## Crystals that contain arsenic and their Young's modulus, Debye temperature, density and mean nearest-neighbour distance

The following table gives the Young's modulus, Debye temperature, density and mean nearest-neighbour distance for 9 crystals that contain arsenic. Every entry is the result of an RPBE calculation performed with SIESTA.

```
crystal           Young's modulus (GPa)  elastic Debye temperature (K)  density (g/cm³)  mean nearest-neighbour distance (Å)
InAs (Pa-3)                          60                            225            5.525                                 2.69
GaAs (rock salt)                     54                            225            5.820                                 2.74
In2AsP (P-4m2)                       68                            255            4.755                                 2.65
In4AsP3 (P-43m)                      74                            274            4.606                                 2.63
HfAs (rock salt)                    144                            283           10.166                                 2.75
In4AsN3 (P-43m)                      94                            300            5.992                                 2.32
GaAs (Pa-3)                          92                            314            5.156                                 2.49
GaAs (wurtzite)                      94                            320            4.798                                 2.53
Al2SbAs (P-4m2)                      83                            325            3.789                                 2.58
```

There is a tendency, though not a strict one, for the Young's modulus to increase with the Debye temperature. A counterexample: Al2SbAs (Debye temperature 325 K, Young's modulus 83 GPa) and HfAs (Debye temperature 283 K, Young's modulus 144 GPa). The Debye temperature of Al2SbAs is higher, yet its Young's modulus is lower. Of the crystals in the table, HfAs has the highest Young's modulus, 144 GPa, and GaAs (rock salt) the lowest, 54 GPa.